## Density of states near the Fermi level and formation energy of crystals that contain iron

The table below lists the density of states near the Fermi level and formation energy of 13 crystals that contain iron, all calculated with revTPSS in VASP.

\begin{tabular}{lrr}
\hline
crystal & DOS within 0.2 eV of the Fermi level (states/eV per atom) & formation energy (eV/atom) \\
\hline
FeNi (CsCl type) & 1.397 & 0.090 \\
FePt (CsCl type) & 1.193 & -0.048 \\
GaFe2Co (F-43m) & 0.822 & -0.205 \\
Fe2CoPb (F-43m) & 0.804 & 0.322 \\
Fe3As (Cu3Au type) & 0.715 & -0.068 \\
FeRe2SnC (P4/mmm) & 0.698 & 0.251 \\
Fe3Co2Pt (P4/mmm) & 0.676 & -0.099 \\
Fe3Co2Pd (P4/mmm) & 0.628 & -0.048 \\
FeCo (CsCl type) & 0.624 & -0.094 \\
FeB (I4\_1/amd) & 0.594 & -0.433 \\
Fe2CoGe (F-43m) & 0.444 & -0.257 \\
Fe2CoSi (F-43m) & 0.342 & -0.459 \\
FeB4 (Pnnm) & 0.316 & -0.200 \\
\hline
\end{tabular}

- Where the formation energy is higher, the density of states near the Fermi level is mostly higher as well, though not in every case.
- Fe3Co2Pd goes against this: its formation energy is higher than that of GaFe2Co (−0.048 eV/atom against −0.205 eV/atom), yet its density of states near the Fermi level is lower (0.628 states/eV per atom against 0.822 states/eV per atom).
- For density of states near the Fermi level, the extremes are FeNi at 1.397 states/eV per atom and FeB4 at 0.316 states/eV per atom, the former being the highest and the latter the lowest in the set.